The following table holds the refractive index at 589 nm and extinction coefficient at 193 nm of 6 crystals that contain phosphorus. All values come from calculations with LDA in Elk. The crystal structures stem from an earlier relaxation with r2SCAN.

<table>
<tr><th>crystal</th><th>refractive index at 589 nm</th><th>extinction coefficient at 193 nm</th></tr>
<tr><td>Al7InP8 (P-3m1)</td><td>5.019</td><td>2.97</td></tr>
<tr><td>CaMg2PN (P4/mmm)</td><td>3.663</td><td>1.87</td></tr>
<tr><td>CdSnP2 (P-4m2)</td><td>3.494</td><td>2.46</td></tr>
<tr><td>CdPbP2 (P-4m2)</td><td>3.270</td><td>2.27</td></tr>
<tr><td>Ba3AsPS8 (P3m1)</td><td>2.736</td><td>1.87</td></tr>
<tr><td>Ba3P2S8 (P-3m1)</td><td>2.690</td><td>1.54</td></tr>
</table>

The extinction coefficient at 193 nm spans from 1.54 for Ba3P2S8 to 2.97 for Al7InP8. The table shows a tendency for the refractive index at 589 nm to increase with the extinction coefficient at 193 nm. A comparison of CdPbP2 and CaMg2PN runs against this tendency. CdPbP2 has the higher extinction coefficient at 193 nm of the two (2.27 against 1.87), while its refractive index at 589 nm (3.270) is lower than that of CaMg2PN (3.663).